For 10 crystals of space group R3m, density of states near the Fermi level, mean nearest-neighbour distance, formation energy and net spin moment per atom were computed using PBEsol in the unnamed plane-wave code, and the results are collected below.

| crystal | DOS within 0.2 eV of the Fermi level (states/eV per atom) | mean nearest-neighbour distance (Å) | formation energy (eV/atom) | net moment per atom (μB) |
|---|---|---|---|---|
| MnCd4Te4Se | 0.020 | 2.7189 | -0.308 | 0.498 |
| Mn2NiAuSb2 | 0.285 | 2.5498 | -0.013 | 1.481 |
| HfTi2Cr2N5 | 0.413 | 2.0899 | -1.313 | 0.475 |
| Zr2VMo2N5 | 0.540 | 2.1422 | -1.073 | 0.057 |
| ZrVSiC | 0.693 | 2.2376 | -0.542 | 0.078 |
| CoCu2Pt2 | 0.773 | 2.5718 | -0.028 | 0.390 |
| Ni3Ag4Rh | 1.133 | 2.6008 | 0.238 | 0.200 |
| Co3Ni3Pd | 1.139 | 2.4424 | 0.067 | 1.035 |
| CoRu3Mo3 | 1.153 | 2.6675 | 0.182 | 0.108 |
| FeCo3Ni3 | 1.220 | 2.4450 | 0.023 | 1.297 |

Plotted against each other, formation energy and net spin moment per atom show no clear pattern for these crystals. The 4 crystals that contain nickel have a mean net spin moment per atom of 1.003 μB. The others average 0.268 μB.